**Calculated volume per atom and density of crystals of space group I4mm that contain oxygen**

The calculations cover 8 crystals of space group I4mm that contain oxygen. They were run with PET-OMat-S in UPET 0.3.1. The table collects the resulting volume per atom and density. The column for mean atomic mass comes from the chemical formula alone.

| crystal | volume per atom (Å³) | mean atomic mass (u) | density (g/cm³) |
|---|---|---|---|
| NbWO5 | 19.272 | 51.0 | 4.39 |
| TaVO5 | 17.580 | 44.6 | 4.21 |
| WMoO5 | 18.676 | 51.4 | 4.57 |
| ZrTiPb2O6 | 14.130 | 64.9 | 7.63 |
| SrNdCoO4 | 12.674 | 50.7 | 6.64 |
| HfWO5 | 19.795 | 63.2 | 5.30 |
| WGeO5 | 16.710 | 48.1 | 4.78 |
| HfTi2N2O | 10.556 | 53.0 | 8.34 |

Crystals with a larger volume per atom mostly have a lower density. This is a tendency, not a strict rule. An exception appears with HfWO5 and TaVO5. Of the two, HfWO5 has the larger volume per atom: 19.795 Å³ versus 17.580 Å³. Its density, however, is higher: 5.30 g/cm³ versus 4.21 g/cm³. The denser crystal here is HfWO5. This holds although its volume per atom is larger. Its mean atomic mass is 63.2 u. For TaVO5, the mean atomic mass is only 44.6 u. Heavier atoms more than make up for the extra volume. The range of the volume per atom runs from 10.556 Å³ for HfTi2N2O to 19.795 Å³ for HfWO5. Split the table into two groups. The 4 crystals that contain tungsten average 18.613 Å³ in volume per atom. The rest average 13.735 Å³.

Not every crystal in this list is known to be makeable. Calculations of this kind do not settle that. A few exist only on paper.